# Calculated elastic constant C13, longitudinal speed of sound, transverse speed of sound and maximum zone-centre phonon frequency without LO shift for crystals that contain titanium

The table below lists the elastic constant C13, longitudinal speed of sound, transverse speed of sound and maximum zone-centre phonon frequency without LO shift of 19 crystals that contain titanium, which I calculated with PET-OMat-S in UPET 0.3.1.

```
crystal,structure,C13 (GPa),longitudinal speed of sound (km/s),transverse speed of sound (km/s),"max. phonon at Γ, no LO shift (cm⁻¹)"
Ti7CN6,R-3m,172,9.59,5.529,666.9
TiV3Mo8,P-4m2,170,5.63,2.441,360.7
TiMo8,I4/mmm,146,6.17,3.199,269.3
TiMoCN,P4/mmm,140,8.00,4.193,548.2
TiAgRuW,P4mm,135,4.49,2.304,253.9
Ti2Co2SiGe,P-6,134,6.59,3.598,421.0
TiNbCo8W2,P3m1,129,5.54,2.972,379.4
Ti4Al3CoCu8,P4/mmm,123,5.25,2.423,276.9
TiNb2CN2,P-6m2,122,8.42,4.866,650.2
Ti3V3Tl2C2,P-4m2,107,5.16,2.538,684.1
HfTiSi,P-62m,105,5.39,3.022,432.6
TiNi2Cu,R3m,101,5.14,2.285,285.1
MgTi2CoO6,R3,94,7.78,4.110,679.1
TiFe6Si6,P6/mmm,93,7.14,3.920,476.6
Ti2CuMo,P4/mmm,93,5.20,2.308,283.4
TiAlInCu,P4mm,76,5.14,2.827,302.8
Ti3Al2Mo,P-3m1,74,6.30,3.161,354.0
HfTi5Sn4,P4/m,71,4.89,2.724,264.5
Hf2Ti4CN,P-3m1,66,4.85,2.418,633.1
```

Ti7CN6 has the highest longitudinal speed of sound in the table, at 9.59 km/s, and TiAgRuW the lowest longitudinal speed of sound, at 4.49 km/s. In general, a higher transverse speed of sound goes with a higher longitudinal speed of sound in this set, with some exceptions. I find that HfTi5Sn4 and Ti2CuMo break the tendency. HfTi5Sn4 has the higher transverse speed of sound (2.724 km/s to 2.308 km/s), while its longitudinal speed of sound, 4.89 km/s, is lower than that of Ti2CuMo, 5.20 km/s. Crystals that contain nitrogen (4 of them) average 7.71 km/s in longitudinal speed of sound, while the remaining ones average 5.72 km/s.